## Crystals of space group I-4: volume per atom, effective electron mass, formation energy and band gap

For 9 crystals of space group I-4, we calculated the volume per atom, effective electron mass, formation energy and band gap with PBEsol, using VASP. The results are collected in the table below.

| crystal | volume per atom (Å³) | electron mass (mₑ) | formation energy (eV/atom) | band gap (eV) |
|---|---|---|---|---|
| Zr2HfSnO8 | 11.2 | 0.90 | -3.097 | 3.7 |
| VAlS4 | 22.2 | 0.78 | -0.725 | 0.6 |
| NaSrLiGeS4 | 21.7 | 0.52 | -1.230 | 2.4 |
| AgSiBO4 | 11.1 | 0.49 | -2.108 | 2.4 |
| NaH2N | 12.2 | 0.47 | -0.409 | 2.0 |
| LaScAlBiO6 | 11.8 | 0.37 | -2.898 | 2.3 |
| ZnAgAsO4 | 14.6 | 0.33 | -1.090 | 0.7 |
| YAlGa2N4 | 12.5 | 0.25 | -0.968 | 2.0 |
| MgAg2SiSe4 | 24.5 | 0.13 | -0.485 | 1.0 |

As a rule, the band gap tends to be smaller where the formation energy is higher. Against the tendency, the band gap of NaH2N is larger than that of ZnAgAsO4 (2.0 eV against 0.7 eV), even though NaH2N has the higher formation energy (-0.409 eV/atom against -1.090 eV/atom).

NaH2N has the highest formation energy in the table, -0.409 eV/atom, and Zr2HfSnO8 the lowest, -3.097 eV/atom. The 4 crystals that contain oxygen have a mean formation energy of -2.298 eV/atom, the others one of -0.763 eV/atom. Measured band gaps are usually larger than those calculated with PBEsol.